Crystals of space group Pn-3m that contain antimony: computed lattice parameter a, density and formation energy

The table lists the lattice parameter a, density and formation energy of 6 crystals of space group Pn-3m that contain antimony, which we calculate with PET-OMat-S in UPET 0.3.1. We take the mean atomic mass directly from the formula, not from the calculations.

| crystal | a (Å) | mean atomic mass (u) | density (g/cm³) | formation energy (eV/atom) |
|---|---|---|---|---|
| Mg3Sb2 | 6.680 | 63 | 3.53 | -0.240 |
| Cd3Sb2 | 6.860 | 116 | 5.98 | 0.084 |
| Zn3Sb2 | 6.410 | 88 | 5.54 | 0.110 |
| Sn3Sb2 | 7.132 | 120 | 5.49 | 0.187 |
| Hg3Sb2 | 6.882 | 169 | 8.61 | 0.198 |
| Cu3Sb2 | 5.957 | 87 | 6.82 | 0.239 |

Sn3Sb2 has the largest lattice parameter a in the table (7.132 Å), and Cu3Sb2 has the smallest lattice parameter a (5.957 Å). Crystals with a larger lattice parameter a mostly have a higher mean atomic mass as well.

A case that does not fit is the comparison of Mg3Sb2 (lattice parameter a 6.680 Å, mean atomic mass 63 u) with Zn3Sb2 (lattice parameter a 6.410 Å, mean atomic mass 88 u), where the larger lattice parameter a is accompanied by a lower mean atomic mass. Along the series Zn3Sb2 6.410 Å, Cd3Sb2 6.860 Å, Hg3Sb2 6.882 Å, where only one element moves down its group, the lattice parameter a rises at each step. Cd3Sb2 and Hg3Sb2 have nearly the same lattice parameter a (6.860 Å and 6.882 Å), but clearly different values of the mean atomic mass (116 u and 169 u).